### Results for crystals of space group F-43m: volume per atom and formation energy

This section turns to 8 crystals of space group F-43m, whose volume per atom and formation energy were computed with MACE-MPA-0 as implemented in MACE and are listed in the table that follows. Unlike the other columns, the mean atomic mass is not calculated but simply follows from the formula of each crystal.

| crystal | volume per atom (Å³) | mean atomic mass (u) | formation energy (eV/atom) |
|---|---|---|---|
| BaSrTiRuO6 | 12.85 | 47 | -2.590 |
| MnAgPtSn | 17.41 | 119 | -0.162 |
| MnAgPtGe | 16.06 | 108 | -0.093 |
| K2MgZrO4 | 22.92 | 32 | -2.434 |
| Cr4AlAuS8 | 18.47 | 49 | -0.701 |
| Ni4CuAgTe8 | 23.73 | 102 | -0.177 |
| MnAgPtPb | 18.57 | 141 | 0.068 |
| SrCaZrTiO6 | 13.25 | 36 | -3.269 |

The formation energy and the mean atomic mass broadly move together in this set, so that crystals with a higher formation energy mostly show a higher mean atomic mass as well. MnAgPtGe runs against this tendency: its formation energy of -0.093 eV/atom is higher than that of MnAgPtSn (-0.162 eV/atom), yet its mean atomic mass, 108 u, is lower than the 119 u found for MnAgPtSn. The highest formation energy in the table is found for MnAgPtPb, namely 0.068 eV/atom, and the lowest for SrCaZrTiO6, namely -3.269 eV/atom.